Below are 9 crystals of space group C2/m with their maximum atomic spin moments, as calculated in Quantum ESPRESSO 7.5 with WC. The crystal structures had been relaxed with PBEsol before these calculations. Keep in mind that the mean atomic mass is worked out from the formula alone.

```
crystal    max. spin moment of an atom (μB)  mean atomic mass (u)
NaVO2                                   1.2                  26.5
Mn2CrS3                                 2.9                  43.0
CoNi3                                   1.7                  58.8
TiNb2VO8                                1.3                  34.4
Ni2PdPt                                 0.8                 104.7
TiNb2VSe8                               1.3                  76.4
Mn2CrSe3                                3.7                  66.5
Mn2CrTe3                                3.7                  90.8
Co2PdPt                                 2.0                 104.8
```

Sorting by maximum atomic spin moment does not bring the mean atomic mass into any recognisable order.